# Films with (10-10) faces: mean nearest-neighbour distance and surface energy

Below you'll find the mean nearest-neighbour distance and surface energy of 12 films with (10-10) faces. Everything was calculated in MACE 0.3.16 at the MACE-MPA-0 level.

| crystal | crystal structure | film | mean nearest-neighbour distance (Å) | surface energy (J/m²) |
|---|---|---|---|---|
| WN(10-10) | wurtzite | 7.5 Å | 2.0419 | 1.592 |
| LuSc2N3(10-10) | P-3m1 | 11.2 Å | 2.1432 | 2.599 |
| TaNb5N6(10-10) | P-62m | 13.3 Å | 2.1766 | 2.448 |
| TiCoSi(10-10) | P-62m | 5.2 Å | 2.3898 | 2.655 |
| FeNi(10-10) | R-3m | 4.4 Å | 2.3984 | 2.143 |
| MgZnSe2(10-10) | R-3m | 6.6 Å | 2.4371 | 0.307 |
| Pt2Ge(10-10) | P-62m | 11.7 Å | 2.4964 | 1.221 |
| InP(10-10) | wurtzite | 10.9 Å | 2.5420 | 0.521 |
| Ti2NbAl3(10-10) | P-3m1 | 15.6 Å | 2.6618 | 1.684 |
| PdSb(10-10) | NiAs type | 10.7 Å | 2.7241 | 0.574 |
| MgTe(10-10) | wurtzite | 16.0 Å | 2.7761 | 0.287 |
| Al(10-10) | hcp | 9.8 Å | 2.8220 | 0.776 |

Al(10-10) has the largest mean nearest-neighbour distance here, 2.8220 Å. At the other end is WN(10-10), with 2.0419 Å. Crystals with a larger mean nearest-neighbour distance mostly have a lower surface energy. It doesn't hold for TiCoSi(10-10) compared with WN(10-10). Its mean nearest-neighbour distance is larger (2.3898 Å against 2.0419 Å), yet its surface energy, at 2.655 J/m², is higher than that of WN(10-10), at 1.592 J/m². Likewise, for Ti2NbAl3(10-10) and MgZnSe2(10-10) the mean nearest-neighbour distance is larger for Ti2NbAl3(10-10) (2.6618 Å vs. 2.4371 Å), while the surface energy of Ti2NbAl3(10-10) is higher, 1.684 J/m² against 0.307 J/m².